**Maximum atomic spin moment and gap between filled and empty levels of point defects in crystals that contain bromine**

For 17 point defects in crystals that contain bromine, the table reports the maximum atomic spin moment and gap between filled and empty levels. These are calculated values: VASP 6.6.1 was used with HSE06 throughout. The calculations use structures that had first been relaxed with PBE.

```
crystal      crystal structure                                                                      defect  max. spin moment of an atom (μB)  gap between filled and empty levels (eV)
Li3BrCl2                  P3m1                                                  Te-doped, cell of 48 atoms                              0.48                                      0.00
Cs2Rb2BrCl3               Pmm2  Rb interstitial, +0.8% biaxial strain in the (100) plane, cell of 33 atoms                              0.03                                      0.00
CdBr2                        –                                         Cd vacancy, sheet, cell of 35 atoms                              0.20                                      0.15
CaPdBr6                    R-3                                                  Ag-doped, cell of 32 atoms                              0.17                                      0.26
Na3BrO                   Pm-3m                                                   S-doped, cell of 40 atoms                              0.21                                      0.32
As4P3Br3                     –                            P vacancy (site 2 of 3), sheet, cell of 29 atoms                              0.19                                      0.78
LiBr                 rock salt                                                Br vacancy, cell of 53 atoms                              0.01                                      1.05
Cs6ZnCdBr10              I-42m                                           Cs interstitial, cell of 37 atoms                              0.27                                      1.10
CaMgAsBr                  Pmm2                                                Mg vacancy, cell of 31 atoms                              0.36                                      1.21
Na4BrCl3                  Immm                          16.7% Se, −0.75% biaxial strain in the (100) plane                              0.51                                      1.31
K2PtBr4                 P4/mmm                           12.5% Se, +2.4% biaxial strain in the (001) plane                              0.41                                      1.35
Li4Br3Cl                   I-4                                     far pair of S dopants, cell of 32 atoms                              0.51                                      1.39
Cs2SnI3Br3                Fmm2                                                                     16.7% S                              0.38                                      1.40
KBr                       R-3m         Se-doped, −2.4% biaxial strain in the (111) plane, cell of 32 atoms                              0.52                                      1.61
Pb2BrClF2                 P4mm                                                   S-doped, cell of 24 atoms                              0.53                                      1.86
CsAlBr4                   Pnma                                           Br interstitial, cell of 25 atoms                              0.49                                      1.89
CsBr                    I4/mmm          S-doped, −1.5% biaxial strain in the (001) plane, cell of 32 atoms                              0.51                                      1.91
```

As a general tendency, the gap between filled and empty levels is larger where the maximum atomic spin moment is larger. Not every pair follows the trend. Te-doped Li3BrCl2, whose maximum atomic spin moment is larger than that of the Br vacancy in LiBr (0.48 μB versus 0.01 μB), has a gap between filled and empty levels of 0.00 eV, which is smaller than the 1.05 eV found for the Br vacancy in LiBr.